# Crystals of three elements: degree of spin polarisation near the Fermi level and volume per atom

Calculations with PBEsol, run in SIESTA, provide the degree of spin polarisation near the Fermi level and volume per atom of the 15 crystals of three elements listed below.

```
crystal,degree of spin polarisation (%),volume per atom (Å³)
MgFeO2 (R-3m),100.00,9.518
NaVS2 (R-3m),99.91,17.672
NbVO4 (Cmmm),82.76,10.788
GaFe2P (P2_1),73.31,11.461
Co3Ag3Sn2 (Pmm2),66.03,15.447
CoCu2Ag (Pmm2),62.71,12.630
Co3Cu3Pt2 (P4mm),57.27,12.069
FeWSn2 (P2_1),52.13,17.591
ZnCo4Ge3 (R3),47.48,12.021
Fe2Ni2N (Cmmm),40.24,10.011
MnRuSn4 (I422),24.46,19.456
MnFePt2 (I-4m2),18.95,13.883
NbCrN2 (P3m1),13.93,11.497
V3CdN (Pm-3m),6.93,12.591
TiAlCu2 (P4/mmm),2.38,13.384
```

At the upper end of the range of degrees of spin polarisation near the Fermi level stands MgFeO2 with 100.00 %, and at the lower end TiAlCu2 with 2.38 %. In these data the degree of spin polarisation near the Fermi level shows no consistent dependence on the volume per atom. For the 3 crystals that contain nitrogen, the degree of spin polarisation near the Fermi level averages 20.37 %. The other crystals have a mean value of 57.28 %. A similar volume per atom does not imply a similar degree of spin polarisation near the Fermi level: GaFe2P and NbCrN2 have volumes per atom of 11.461 Å³ and 11.497 Å³ but degrees of spin polarisation near the Fermi level of 73.31 % and 13.93 %.